**Net spin moment per atom and density of states near the Fermi level for a set of films with (100) faces**

Table contents: net spin moment per atom and density of states near the Fermi level of 13 films with (100) faces, from PBE calculations performed with SIESTA 5.4.2.

```
crystal,crystal structure,film,net moment per atom (μB),DOS within 0.2 eV of the Fermi level (states/eV per atom)
V3Mn3S2O10(100),–,"10 Å, S at the surface",0.7,0.26
V3Mn3Se2O10(100),–,"10 Å, Se at the surface",0.7,0.37
VO2(100),P4_2/mnm,6.9 Å,0.3,0.40
CrMoO4(100),Cmmm,9.7 Å,0.5,0.47
KMnP(100),P4/nmm,9.5 Å,0.8,0.59
TiTa2VSi4(100),–,"7 Å, V at the surface",0.1,0.81
CoCu2(100),I4/mmm,6.1 Å,0.6,0.87
FePd3(100),Pmmn,4.4 Å,1.1,0.93
FeNi(100),C2/m,16.5 Å,1.7,0.98
VPt3(100),I4/mmm,3.8 Å,0.2,1.18
NiPd(100),C2/m,8.7 Å,0.6,1.68
Ni5Pd(100),C2/m,12.4 Å,0.7,1.83
Ni3Pd(100),Pmmn,6.3 Å,0.7,2.07
```

Within this table, net spin moment per atom does not follow density of states near the Fermi level in any evident way. The density of states near the Fermi level of Ni3Pd(100), 2.07 states/eV per atom, is the maximum of the set. The minimum, 0.26 states/eV per atom, belongs to V3Mn3S2O10(100). For the subset of 4 crystals that contain nickel, the mean density of states near the Fermi level is 1.64 states/eV per atom. For the remaining crystals it is 0.65 states/eV per atom.